Using HSE06@PBE calculations run in GPAW 26.7.0, the ionisation energy and minimum direct gap were determined for 8 films that contain magnesium. The results are shown below. The geometries were taken from an earlier relaxation with PBEsol.

\begin{tabular}{lrrrr}
\hline
crystal & crystal structure & film & ionisation energy (eV) & minimum direct gap (eV) \\
\hline
MgTa2O6(110) & Pmn2\_1 & 8.9 Å & 9.5 & 5.0 \\
K2MgCl4(100) & I4/mmm & 7.4 Å & 7.1 & 5.9 \\
Mg3Se2S(010) & Cmc2\_1 & 3.6 Å & 6.9 & 4.2 \\
MgTe(10-10) & P6\_3mc & 7.9 Å & 6.1 & 2.9 \\
MgO(110) & rock salt & 7.4 Å & 5.9 & 3.5 \\
MgZnHgTe3(11-20) & P3m1 & 9.0 Å & 5.8 & 2.2 \\
CaMgS2(11-20) & R-3m & 7.7 Å & 5.5 & 3.3 \\
Mg2PbSe3(001) & – & 9 Å, Mg at the surface & 5.3 & 1.5 \\
\hline
\end{tabular}

The two ends of the range in ionisation energy are marked by MgTa2O6(110), with 9.5 eV, and by Mg2PbSe3(001), with 5.3 eV. In these crystals, a larger minimum direct gap generally goes along with a higher ionisation energy. The trend does not hold for every pair. For K2MgCl4(100) the minimum direct gap is 5.9 eV, larger than the 5.0 eV of MgTa2O6(110), but the ionisation energy of K2MgCl4(100) is 7.1 eV, which is lower than the 9.5 eV found for MgTa2O6(110).